# Outward shift of the neighbours and defect formation energy calculated for point defects in crystals that contain tellurium

Calculations with PBE+D3(BJ) in GPAW 26.7.0 provided the outward shift of the neighbours and defect formation energy of the 10 point defects in crystals that contain tellurium listed here.

```
crystal,crystal structure,defect,mean outward shift of neighbours (Å),defect formation energy (eV)
Mo2TeSeS2,P3m1,"Mo vacancy (next to 3 S and 3 Se), cell of 23 atoms",-0.03,5.7
Hf2TeSeS2,P3m1,"S vacancy (site 4 of 4), cell of 35 atoms",0.32,4.3
WMoTeS3,P3m1,"S vacancy (site 2 of 3), cell of 23 atoms",-0.01,3.6
Ga4TeSe2S,P3m1,"Ga-on-Se antisite (site 2 of 2), cell of 32 atoms",0.11,2.8
Bi4Te3S3,Cm,"S vacancy (site 2 of 3), cell of 29 atoms",-0.05,2.2
WTeS,P-6m2,"Te vacancy, cell of 23 atoms",-0.14,1.9
Ga4Te2SeS,P3m1,"Ga vacancy (site 4 of 4), cell of 31 atoms",-0.57,1.8
Ga3InTe4,P3m1,"Te vacancy (site 1 of 4), cell of 31 atoms",-0.37,1.7
GaIn3Te2Se2,P3m1,"Te vacancy (site 1 of 2), cell of 31 atoms",-0.36,1.6
MnBi2Te4,R-3m,"Bi-on-Te antisite (next to 3 Bi), cell of 28 atoms",-0.09,0.5
```

Among these crystals, the outward shift of the neighbours is largest for the S vacancy in Hf2TeSeS2, at 0.32 Å, and smallest for the Ga vacancy in Ga4Te2SeS, at -0.57 Å. Crystals with a larger outward shift of the neighbours mostly have a higher defect formation energy as well.

The Bi-on-Te antisite in MnBi2Te4 does not follow this tendency: its outward shift of the neighbours is larger than that of the Ga vacancy in Ga4Te2SeS (-0.09 Å compared with -0.57 Å), yet its defect formation energy is lower (0.5 eV compared with 1.8 eV). The same holds for the Ga-on-Se antisite in Ga4TeSe2S relative to the Mo vacancy in Mo2TeSeS2: the outward shift of the neighbours is larger for the Ga-on-Se antisite in Ga4TeSe2S (0.11 Å vs. -0.03 Å), whereas the defect formation energy is lower (2.8 eV vs. 5.7 eV). A mean outward shift of the neighbours of -0.30 Å is found for the 4 crystals that contain gallium, against 0.00 Å for the remaining ones. Only neutral defects are considered, and their energies assume exchange of atoms with the pure elements.